What follows is a table of formation energy and net spin moment per atom for 10 crystals that contain oxygen, computed with r2SCAN in the unnamed code.

```
crystal                    formation energy (eV/atom)  net moment per atom (μB)
GdYCuO4 (Cmcm)                                 -2.913                       1.0
GdGaO3 (C2/m)                                  -2.745                       1.4
MgMnW2O8 (P2)                                  -2.480                       0.4
NbVO4 (Pmma)                                   -2.623                       0.3
Gd3YCu2O8 (Amm2)                               -2.897                       1.5
CuGeO3 (R-3)                                   -1.280                       0.2
SrCo2O3 (Cmmm)                                 -1.636                       0.4
LaFe2BiO6 (R3)                                 -2.062                       1.0
RuBiO3 (cubic perovskite)                      -0.801                       0.2
NdAgO2 (I4_1/amd)                              -2.274                       0.7
```

Of the crystals in the table, RuBiO3 has the highest formation energy (-0.801 eV/atom) and GdYCuO4 the lowest formation energy (-2.913 eV/atom). There is a tendency for a higher formation energy to go with a smaller net spin moment per atom. It is a tendency, not a strict rule. An example that does not fit is LaFe2BiO6, whose formation energy of -2.062 eV/atom is higher than the -2.623 eV/atom of NbVO4, while its net spin moment per atom, at 1.0 μB, is larger than the 0.3 μB of NbVO4.